**Calculated surface energy, band gap and work function of films with (11-20) faces**

Using CP2K, we computed the surface energy, band gap and work function of 10 films with (11-20) faces at the PBE level. The results are listed in the table.

```
crystal,crystal structure,film,surface energy (J/m²),band gap (eV),work function (eV)
CrCuS2(11-20),R3m,5.3 Å,0.6,0.00,5.07
PtAs2(11-20),CdI2 type,5.4 Å,0.8,0.00,4.80
Nb3W2Mo(11-20),P3m1,6.8 Å,2.7,0.00,4.58
NiAuSn2(11-20),P-3m1,12.5 Å,0.8,0.00,4.54
ZnPtSn2(11-20),P-3m1,6.6 Å,0.7,0.00,4.48
AuPdSn2(11-20),P-3m1,8.5 Å,0.8,0.00,4.46
LiCuSn2(11-20),P-3m1,4.2 Å,0.6,0.00,4.32
In2SbP(11-20),R-3m,8.0 Å,0.5,0.00,4.21
TaNbSi(11-20),P3m1,6.7 Å,1.3,0.00,4.11
TaNbC(11-20),P3m1,4.7 Å,3.2,0.00,3.55
```

No systematic correlation between the work function and the surface energy is apparent in these data. A mean surface energy of 2.4 J/m² is found for the 3 crystals that contain niobium, and one of 0.7 J/m² for all others.